### Calculated outward shift of the neighbours, density of states near the Fermi level and maximum shift of a host atom of point defects in crystals that contain germanium

This section treats 10 point defects in crystals that contain germanium. The table gives their outward shift of the neighbours, density of states near the Fermi level and maximum shift of a host atom, each computed with PBEsol in the unnamed code.

```
crystal      crystal structure                                                             defect  mean outward shift of neighbours (Å)  DOS within 0.4 eV of the Fermi level (states/eV per atom)  max. shift of a host atom (Å)
Si9GeSn4                   R3m                         Sn vacancy (site 2 of 4), cell of 41 atoms                                 -0.54                                                      0.183                          0.596
Ti3Co3SiGe2                P-6               Ge vacancy (next to 6 Co and 3 Ti), cell of 26 atoms                                 -0.21                                                      0.804                          0.524
ZrPtGe2                 Pmn2_1                                       Pt vacancy, cell of 31 atoms                                 -0.12                                                      0.383                          0.221
PdPtGe2                 Pmn2_1                                       Pd vacancy, cell of 31 atoms                                 -0.08                                                      0.299                          0.224
WSiGe                     C2/m                                        W vacancy, cell of 35 atoms                                 -0.05                                                      0.185                          0.133
Ir4SiGe3                    R3                                Si-on-Ge antisite, cell of 32 atoms                                 -0.03                                                      0.202                          0.065
Ti8Si7Ge                  C2/m                         Si vacancy (site 1 of 5), cell of 31 atoms                                 -0.01                                                      0.678                          0.062
Ta2SiGe                   Pmm2                                Ta-on-Ge antisite, cell of 32 atoms                                  0.01                                                      0.440                          0.208
Ti2Si3Ge                  C222  Ge-on-Si antisite (next to 3 Ge, 6 Si and 5 Ti), cell of 24 atoms                                  0.01                                                      0.353                          0.042
SrGeO3        cubic perovskite                                       Sr vacancy, cell of 39 atoms                                  0.08                                                      0.328                          0.083
```

As a rule, though not without exception, the crystals with the larger outward shift of the neighbours show the smaller maximum shift of a host atom. One exception concerns the Ta-on-Ge antisite in Ta2SiGe and the Si-on-Ge antisite in Ir4SiGe3: the Ta-on-Ge antisite in Ta2SiGe has the larger outward shift of the neighbours, 0.01 Å compared with -0.03 Å, but its maximum shift of a host atom, 0.208 Å, is larger than the 0.065 Å of the Si-on-Ge antisite in Ir4SiGe3.